Calculated Fermi velocity and density of states near the Fermi level for crystals that contain sulfur

We calculated Fermi velocity and density of states near the Fermi level for 7 crystals that contain sulfur. The method was LDA and the program was ABINIT 10.8.3. The results are collected in the table below. These results rest on structures relaxed with PBE+D3(BJ), which is another method than the one used here. The mean atomic mass follows from the formula alone. No calculation of the crystal is needed for it.

| crystal | structure | mean Fermi velocity (×10⁵ m/s) | DOS within 0.2 eV of the Fermi level (states/eV per atom) | mean atomic mass (u) |
|---|---|---|---|---|
| TiS2 | CdI2 type | 3.58 | 0.21 | 37 |
| NbS2 | CdI2 type | 4.91 | 0.54 | 52 |
| NbS2 | R3m | 2.55 | 0.86 | 52 |
| MoS2 | CdI2 type | 3.94 | 0.40 | 53 |
| TaS2 | R3m | 2.78 | 0.74 | 82 |
| TaS2 | CdI2 type | 5.55 | 0.47 | 82 |
| TaTeS | R3m | 2.19 | 0.98 | 114 |

For the Fermi velocity, the two ends of the range are TaS2 (CdI2 type) and TaTeS. TaS2 (CdI2 type) sits at the top with 5.55 ×10⁵ m/s, and TaTeS sits at the bottom with 2.19 ×10⁵ m/s. Sorting the rows by Fermi velocity reveals a pattern. Crystals whose Fermi velocity is higher tend to have a density of states near the Fermi level that is lower, though not in every case. Not every pair fits. Compare NbS2 (CdI2 type) (Fermi velocity 4.91 ×10⁵ m/s, density of states near the Fermi level 0.54 states/eV per atom) with TiS2 (Fermi velocity 3.58 ×10⁵ m/s, density of states near the Fermi level 0.21 states/eV per atom). The Fermi velocity is higher for NbS2 (CdI2 type), and yet the density of states near the Fermi level is higher.